### Computed maximum gap near the Fermi level and defect formation energy for point defects in crystals that contain tellurium

Using LDA in SIESTA 5.4.2, we calculated the maximum gap near the Fermi level and defect formation energy of 7 point defects in crystals that contain tellurium, and the results are listed below.

| crystal | crystal structure | defect | max. gap near the Fermi level (eV) | defect formation energy (eV) |
|---|---|---|---|---|
| BiSbTe3 | R-3m | Bi vacancy, cell of 29 atoms | 0.337 | 2.3 |
| Cd5Te2SeS2 | R3m | S vacancy (site 1 of 2), cell of 29 atoms | 0.257 | 3.3 |
| MgZnCdTe3 | P3m1 | Zn-on-Mg antisite, cell of 24 atoms | 1.024 | 1.3 |
| MgHgTe2 | R3m | Hg-on-Te antisite (next to 1 Hg and 3 Mg), cell of 28 atoms | 0.551 | 2.6 |
| Mg3MnTe4 | P-4m2 | H interstitial, cell of 33 atoms | 1.094 | 0.1 |
| Zn3CdHg2Te6 | P3m1 | Hg vacancy (site 1 of 2), cell of 35 atoms | 0.306 | 0.9 |
| WMo3Te8 | Pmm2 | Mo interstitial, cell of 25 atoms | 0.245 | 3.0 |

Of all entries, the H interstitial in Mg3MnTe4 has the largest maximum gap near the Fermi level at 1.094 eV, and the Mo interstitial in WMo3Te8 has the smallest maximum gap near the Fermi level at 0.245 eV. Crystals with a higher defect formation energy tend to have a smaller maximum gap near the Fermi level, though there are exceptions. Counterexample: the Hg-on-Te antisite in MgHgTe2, defect formation energy 2.6 eV, maximum gap near the Fermi level 0.551 eV, against the Hg vacancy in Zn3CdHg2Te6, defect formation energy 0.9 eV, maximum gap near the Fermi level 0.306 eV. The defect formation energy is higher for the Hg-on-Te antisite in MgHgTe2, the maximum gap near the Fermi level larger. All defects are neutral, and their energies refer to atoms exchanged with the pure elements.